### Computed estimated Vickers hardness, transverse speed of sound, heat capacity at 300 K and entropy at 298 K of elemental crystals

What you see in the table are the estimated Vickers hardness, transverse speed of sound, heat capacity at 300 K and entropy at 298 K of 7 elemental crystals, calculated with PET-OMAD-S using UPET 0.3.1.

| crystal | estimated Vickers hardness (GPa) | transverse speed of sound (km/s) | isobaric heat capacity at 300 K (J/(K·mol of atoms)) | entropy at 298 K (J/(K·mol of atoms)) |
|---|---|---|---|---|
| C (P6_3/mmc) | 74.2 | 11.79 | 6.6 | 3 |
| Si (diamond) | 7.7 | 4.67 | 20.1 | 20 |
| Si (P6_3/mmc) | 7.5 | 4.62 | 20.2 | 21 |
| Si (Cmcm) | 6.5 | 4.48 | 20.2 | 21 |
| Ge (diamond) | 5.9 | 2.73 | 23.3 | 33 |
| Ge (P4_32_12) | 5.3 | 2.43 | 23.8 | 36 |
| Sn (diamond) | 2.8 | 1.80 | 24.2 | 45 |

Here the transverse speed of sound and the estimated Vickers hardness put the crystals in the same order, from first to last. The estimated Vickers hardness is highest for C (74.2 GPa) and lowest for Sn (2.8 GPa).